Mean nearest-neighbour distance, density and band gap for a set of crystals of space group I-42m

For 16 crystals of space group I-42m we computed the mean nearest-neighbour distance, density and band gap at the PBEsol level in Quantum ESPRESSO. The results are given in the following table. The mean atomic mass column is derived from the formula alone and is not part of the computed results.

```
crystal	mean nearest-neighbour distance (Å)	density (g/cm³)	band gap (eV)	mean atomic mass (u)
BeHg3O4	1.882	10.06	0.000	84
AgAu2PSe4	2.395	7.32	0.000	106
BaHfTi2O6	2.088	7.15	0.000	51
CdCu2PbTe4	2.635	6.54	0.000	120
HfSn3Se8	2.637	6.48	0.000	97
La2WO6	2.063	6.30	4.052	62
Zr3GeO8	1.945	6.04	4.065	40
KLaNb2O6	2.141	5.97	0.000	46
LaYSc2O6	2.115	5.49	3.264	41
Zn3BeO4	1.778	5.42	1.585	34
AlCd2AgSe4	2.486	5.39	0.698	84
ZrHf2TiS8	2.424	5.28	0.607	63
Cu3AsS4	2.252	4.60	0.000	49
NaLiGa2Te4	2.698	4.48	0.445	85
Li2ZnSnS4	2.358	3.26	1.746	41
CaLi2SiO4	1.815	2.98	5.377	18
```

The largest mean nearest-neighbour distance in the table belongs to NaLiGa2Te4 (2.698 Å), and the smallest to Zn3BeO4 (1.778 Å). On the whole, the mean nearest-neighbour distance goes up with the mean atomic mass: where the mean atomic mass is higher, the mean nearest-neighbour distance is mostly larger too. One exception is BeHg3O4 compared with Li2ZnSnS4: BeHg3O4 has the higher mean atomic mass of the two (84 u against 41 u), yet its mean nearest-neighbour distance is smaller (1.882 Å against 2.358 Å).